**Calculated band gap and volume per atom of crystals of space group P2**

For 7 crystals of space group P2, the band gap and volume per atom given below were calculated with PBEsol using the unnamed code.

```
crystal    band gap (eV)  volume per atom (Å³)
CrMoBi4             0.00                  25.3
ZrTiTaSi6           0.00                  14.8
Mg6CoNi2            0.00                  16.6
Ge7SnSb4            0.00                  22.3
NaInW2O8            3.03                  12.1
TaNbGa2O8           3.24                  10.6
MgZrTa2O8           3.87                  11.6
```

TaNbGa2O8 has the smallest volume per atom (10.6 Å³), and CrMoBi4 the largest (25.3 Å³). In most cases the band gap is smaller where the volume per atom is larger. The tendency does not hold for MgZrTa2O8 and TaNbGa2O8: the volume per atom of MgZrTa2O8 is larger (11.6 Å³ against 10.6 Å³), while its band gap is larger (3.87 eV against 3.24 eV). The mean volume per atom is 11.4 Å³ for the 3 crystals that contain oxygen and 19.8 Å³ for the remainder.

PBEsol usually gives band gaps smaller than those measured. Whether each of these crystals can be made is not shown by such calculations. Some of them exist only on paper.